To get a feel for how such data can be read, we start from a table of 8 crystals of four elements. Their density, formation energy and volume per atom were calculated with LDA in CP2K. The mean atomic mass in the table is not a result of the calculations. It follows directly from the chemical formula.

```
crystal	structure	density (g/cm³)	formation energy (eV/atom)	mean atomic mass (u)	volume per atom (Å³)
Mg5ZnCdSe7	Imm2	5.0	-0.98	60.87	20.14
Al2InB3N6	P31m	4.5	-0.93	23.77	8.68
NaIn3Ag2S6	C2/m	5.6	-0.67	64.63	19.12
ZnHg3Se2S2	Pm	7.5	-0.36	111.15	24.77
Zn2Sn2TeSe3	P4/mmm	6.6	-0.27	91.59	22.95
HgSnTeSe	P4/mmm	8.3	-0.22	131.47	26.17
BiSb5Te5Se	P3m1	7.0	-0.13	127.90	30.53
In2NiCu2Ag3	R3m	10.1	0.02	92.38	15.22
```

Reading down the column, we find that the volume per atom is largest for BiSb5Te5Se, at 30.53 Å³, and smallest for Al2InB3N6, at 8.68 Å³. There is a clear trend between the volume per atom and the mean atomic mass. On the whole, the crystals with a larger volume per atom also show a higher mean atomic mass.

Not every pair follows the trend, however. Mg5ZnCdSe7 has a larger volume per atom than In2NiCu2Ag3, with 20.14 Å³ compared with 15.22 Å³, but its mean atomic mass of 60.87 u is lower than the 92.38 u of In2NiCu2Ag3. It can also help to split the table into groups. The 3 crystals that contain indium have a mean volume per atom of 14.34 Å³, while the rest have a mean of 24.91 Å³.

Keep in mind that LDA tends to underestimate volumes a little, which makes the densities come out slightly too high.